Computed density of states near the Fermi level and work function for films with (001) faces

Listed here are 13 films with (001) faces together with their density of states near the Fermi level and work function. All values were obtained from PBE calculations carried out in CP2K. The calculations start from structures previously relaxed with PBEsol.

| crystal | crystal structure | film | DOS within 0.2 eV of the Fermi level (states/eV per atom) | work function (eV) |
|---|---|---|---|---|
| TiN(001) | rock salt | 8.4 Å | 0.552 | 2.700 |
| Ti3CN2(001) | I4/mmm | 6.4 Å | 0.329 | 2.932 |
| LaTe(001) | rock salt | 16.0 Å | 0.532 | 2.957 |
| Zr2TaC3(001) | I4/mmm | 6.9 Å | 0.282 | 3.395 |
| TaB(001) | Cmcm | 7.9 Å | 0.246 | 3.616 |
| HfSn(001) | P2_13 | 8.4 Å | 0.716 | 3.936 |
| In(001) | – | 11 Å, In at the surface | 0.544 | 3.986 |
| Nb5Te4(001) | I4/m | 3.6 Å | 0.705 | 3.996 |
| In2Ni3Bi2(001) | C2/m | 5.1 Å | 0.785 | 4.090 |
| HfTiSi4(001) | P2/c | 8.4 Å | 0.531 | 4.179 |
| Ni3Sn4(001) | C2/m | 5.0 Å | 0.714 | 4.447 |
| Cu(001) | fcc | 3.6 Å | 0.341 | 4.835 |
| Au(001) | fcc | 12.2 Å | 0.274 | 5.173 |

The highest density of states near the Fermi level belongs to In2Ni3Bi2(001) (0.785 states/eV per atom), the lowest to TaB(001) (0.246 states/eV per atom). Knowing the work function of a crystal in this table gives little indication of its density of states near the Fermi level.